**Comparing minimum optical phonon frequency and elastic constant C44 across crystals that contain oxygen**

This table covers 15 crystals that contain oxygen. For each one it gives the minimum optical phonon frequency and elastic constant C44. We calculated these with SevenNet-l3i5, using SevenNet.

```
crystal                    min. optical phonon at Γ (cm⁻¹)  C44 (GPa)
Ce2TiO6 (P-3m1)                                       -243     104.75
La2AlRuO6 (P4/mmm)                                    -179      46.04
Ca3ZnO4 (P4/mmm)                                      -162      68.80
CdCu2SiO4 (P-3m1)                                       22       5.90
Cu2SnO4 (spinel)                                        41      52.72
BaSrRu2O6 (P4/mmm)                                      75      63.04
La2YAlO6 (R-3)                                          87      42.90
Fe2RuBiO6 (R3)                                          98      39.30
SrMnWO6 (P312)                                         104      32.46
Mg2GeO4 (I-42d)                                        109      60.23
LaAlO3 (cubic perovskite)                              120     140.37
SrMg2CO (P3m1)                                         127      37.16
Al4CdSnO8 (F-43m)                                      130      32.13
Fe2RuSbO6 (R3)                                         131      68.26
ScAl3O6 (R-3)                                          167      74.26
```

For these crystals, the minimum optical phonon frequency does not follow the elastic constant C44 in any clear way. A similar elastic constant C44 does not mean a similar minimum optical phonon frequency. Ca3ZnO4 and Fe2RuSbO6 have 68.80 GPa and 68.26 GPa for elastic constant C44. For minimum optical phonon frequency they have -162 cm⁻¹ and 131 cm⁻¹. Of all the crystals, ScAl3O6 has the highest minimum optical phonon frequency (167 cm⁻¹). Ce2TiO6 has the lowest minimum optical phonon frequency (-243 cm⁻¹).

The table lists the phonon frequencies. Negative numbers here mean imaginary frequencies. So a negative entry tells us that the structure is not stable in this form. Not all of these crystals may be possible to make. Calculations like these cannot tell. Some exist only on paper.